## Table of density, band gap and volume per atom for crystals of space group Pmm2 that contain lead

Below are the density, band gap and volume per atom of 8 crystals of space group Pmm2 that contain lead. All values come from PBE calculations run in VASP.

```
crystal       density (g/cm³)  band gap (eV)  volume per atom (Å³)
ScNbPb2O6               7.456           2.35                14.438
HfSnPb2S6               5.463           0.22                27.476
Si5Pb3                  5.671           0.00                27.892
Ba2SnPbAs2I2            4.080           0.00                51.090
NbSnPb2O6               7.310           0.00                16.401
Pb5C3                   9.343           0.00                23.816
CaPbPI                  4.000           0.00                42.052
GePbSeS                 6.074           0.00                26.713
```

Across the table, the density tends to be lower in crystals whose volume per atom is larger. The tendency does not hold for Si5Pb3 and HfSnPb2S6. Although the volume per atom of Si5Pb3, 27.892 Å³, is larger than that of HfSnPb2S6, 27.476 Å³, its density of 5.671 g/cm³ is higher than the 5.463 g/cm³ of HfSnPb2S6. Si5Pb3 is denser than HfSnPb2S6 even with a larger volume per atom. Density equals mean atomic mass over volume per atom, and the atoms of Si5Pb3 are heavier on average (95 u against 90 u). That mass difference is the cause.

PBE usually gives volumes slightly larger than measured, and therefore densities slightly too low.